## Crystals that contain ruthenium: formation energy, maximum zone-centre phonon frequency without LO shift and Debye temperature

Calculations with PET-OMat-S, run in UPET, provide the formation energy, maximum zone-centre phonon frequency without LO shift and Debye temperature of the 12 crystals that contain ruthenium in the table below.

```
crystal              formation energy (eV/atom)  max. phonon at Γ, no LO shift (cm⁻¹)  elastic Debye temperature (K)
TiTaCuRu (P4mm)                         −0.2571                                   279                          344.9
AgRu3 (I4/mmm)                           0.5484                                   216                          398.5
Al4Ni2IrRu (Pmm2)                       −0.7439                                   372                          410.6
Co3Cu5Ru2 (P-6m2)                        0.1039                                   275                          411.7
TiCuRu2 (P4/mmm)                        −0.1797                                   265                          413.2
CoNi2RuSi8 (P4/mmm)                     −0.3867                                   409                          432.9
FeRu (R-3m)                              0.1715                                   207                          434.5
CoPdRu2 (P4/mmm)                         0.2233                                   207                          434.6
CoNiRu2Si8 (Cm)                         −0.4037                                   397                          444.8
Co3Ni2Ru (Pmmm)                          0.0833                                   247                          462.9
CoIr2Ru2 (R3m)                           0.0575                                   246                          463.4
TiNbRuN3 (P3m1)                         −0.7113                                   582                          512.4
```

In most cases, a crystal with a higher formation energy shows a lower maximum zone-centre phonon frequency without LO shift. The tendency does not hold for Co3Cu5Ru2 and CoIr2Ru2. Although Co3Cu5Ru2 has a higher formation energy (0.1039 eV/atom against 0.0575 eV/atom), its maximum zone-centre phonon frequency without LO shift is higher than that of CoIr2Ru2 (275 cm⁻¹ against 246 cm⁻¹). CoNi2RuSi8 and Al4Ni2IrRu also break the tendency: CoNi2RuSi8 has the higher formation energy, −0.3867 eV/atom against −0.7439 eV/atom, but its maximum zone-centre phonon frequency without LO shift of 409 cm⁻¹ is higher than the 372 cm⁻¹ of Al4Ni2IrRu.